### Band gap, mean nearest-neighbour distance and effective electron mass of crystals that contain chlorine

Calculations with PBEsol, run in Quantum ESPRESSO 7.5, provide the band gap, mean nearest-neighbour distance and effective electron mass of the 14 crystals that contain chlorine listed below.

<table>
<tr><th>crystal</th><th>band gap (eV)</th><th>mean nearest-neighbour distance (Å)</th><th>electron mass (mₑ)</th></tr>
<tr><td>Ca2Cl2O (Cmmm)</td><td>3.53</td><td>2.5364</td><td>0.9</td></tr>
<tr><td>Rb4HCl3 (Imma)</td><td>3.33</td><td>3.1348</td><td>0.8</td></tr>
<tr><td>Cs2SeCl6 (Fm-3m)</td><td>2.59</td><td>2.6789</td><td>0.6</td></tr>
<tr><td>Ba2Cl2O (Cmmm)</td><td>2.95</td><td>2.8220</td><td>0.6</td></tr>
<tr><td>InCuCl4 (R-3m)</td><td>0.55</td><td>2.2335</td><td>0.6</td></tr>
<tr><td>Ba2BrClF2 (P4mm)</td><td>4.97</td><td>2.8532</td><td>0.5</td></tr>
<tr><td>K2ClF (P4/mmm)</td><td>5.11</td><td>2.9473</td><td>0.5</td></tr>
<tr><td>Li6NCl3 (P-3m1)</td><td>2.07</td><td>2.2490</td><td>0.5</td></tr>
<tr><td>CsAgClF (P4/mmm)</td><td>0.81</td><td>2.5638</td><td>0.4</td></tr>
<tr><td>Cs3RbCl4 (Im-3m)</td><td>4.99</td><td>3.4871</td><td>0.4</td></tr>
<tr><td>K3AgCl4 (Pm-3m)</td><td>1.75</td><td>3.0071</td><td>0.4</td></tr>
<tr><td>Mg2BrCl3 (P-6m2)</td><td>2.84</td><td>2.4419</td><td>0.4</td></tr>
<tr><td>Zn2BrCl3 (P-6m2)</td><td>0.85</td><td>2.3815</td><td>0.2</td></tr>
<tr><td>Cu4ICl3 (P-43m)</td><td>0.60</td><td>2.3348</td><td>0.2</td></tr>
</table>

The extremes of the band gap in this set are K2ClF, at 5.11 eV, and InCuCl4, at 0.55 eV, the former being the largest and the latter the smallest. A larger mean nearest-neighbour distance is usually accompanied by a larger band gap in this table. Not every pair follows the trend. K3AgCl4, whose mean nearest-neighbour distance is larger than that of Ca2Cl2O (3.0071 Å versus 2.5364 Å), has a band gap of 1.75 eV, which is smaller than the 3.53 eV found for Ca2Cl2O. A similar mean nearest-neighbour distance does not imply a similar band gap: Ba2Cl2O and Ba2BrClF2 have mean nearest-neighbour distances of 2.8220 Å and 2.8532 Å but band gaps of 2.95 eV and 4.97 eV. Band gaps calculated with PBEsol are usually smaller than measured ones.